## Crystals of three elements compared by density of states near the Fermi level and formation energy

The following table gives calculated density of states near the Fermi level and formation energy for 11 crystals of three elements. The calculations used PBE and were carried out in GPAW 26.7.0. The mean atomic mass is listed for reference only. It is taken from the formula and was not calculated.

| crystal | structure | DOS within 0.2 eV of the Fermi level (states/eV per atom) | mean atomic mass (u) | formation energy (eV/atom) |
|---|---|---|---|---|
| HfAl3Co4 | Im-3m | 0.514 | 62 | -0.503 |
| TiRuSi2 | P4/mmm | 0.605 | 51 | -0.435 |
| CdPt2Sn | P-6m2 | 0.361 | 155 | -0.397 |
| Ni2TeSe | P-6m2 | 0.649 | 81 | -0.190 |
| ZrCrRu2 | P4/mmm | 1.046 | 86 | -0.129 |
| La2MgCu | P4/mmm | 1.159 | 91 | -0.117 |
| In2CO | P3m1 | 0.200 | 64 | -0.079 |
| NbW3C4 | P4/mmm | 0.489 | 87 | -0.001 |
| CoIrRu2 | I4/mmm | 1.257 | 113 | 0.072 |
| In2CuSn | P3m1 | 0.458 | 103 | 0.101 |
| Ge2Sn5C3 | P3m1 | 0.221 | 77 | 0.635 |

Of the crystals listed, CoIrRu2 has the highest density of states near the Fermi level (1.257 states/eV per atom) and In2CO has the lowest density of states near the Fermi level (0.200 states/eV per atom). Comparing the formation energy column with the density of states near the Fermi level column, we find no clear pattern between the two. Group the rows into the 3 crystals that contain ruthenium and the rest. The first group has a mean density of states near the Fermi level of 0.969 states/eV per atom, the second a mean of 0.506 states/eV per atom.